# Minimum direct gap and ionisation energy of films with (001) faces

VASP 6.6.1 was used with TPSS to calculate minimum direct gap and ionisation energy. The calculations cover 11 films with (001) faces. The table below gives the results. The structures used here come from a prior relaxation with PBEsol.

```
crystal       crystal structure                    film  minimum direct gap (eV)  ionisation energy (eV)
LuN(001)              rock salt                  11.7 Å                     0.17                    3.20
PbS(001)              rock salt                  14.8 Å                     0.79                    4.22
PbTe(001)             rock salt                   9.7 Å                     0.89                    4.46
Si(001)                    C2/m        14.1 Å, H-capped                     1.04                    4.85
BaSe(001)             rock salt                  13.1 Å                     1.91                    4.20
Ti2SeO3(001)                  –  9 Å, Se at the surface                     1.97                    6.74
TiGeO4(001)              P2_1/c                   9.8 Å                     2.17                    6.82
Sr2TiO4(001)             I4/mmm                  18.8 Å                     2.25                    3.99
TiO2(001)                  Pnma                   4.5 Å                     2.35                    6.37
TaInO4(001)                P2/c                   5.2 Å                     3.02                    6.92
HfTiO4(001)                   –   7 Å, O at the surface                     3.53                    7.19
```

As a rule, the minimum direct gap is larger in crystals whose ionisation energy is higher. Si(001) and Sr2TiO4(001) are an example of an exception. Although the ionisation energy of Si(001) is higher, at 4.85 eV against 3.99 eV, its minimum direct gap is smaller, at 1.04 eV against 2.25 eV. Of the crystals in the table, 6 contain oxygen. Their mean minimum direct gap is 2.55 eV. For the rest the mean is 0.96 eV.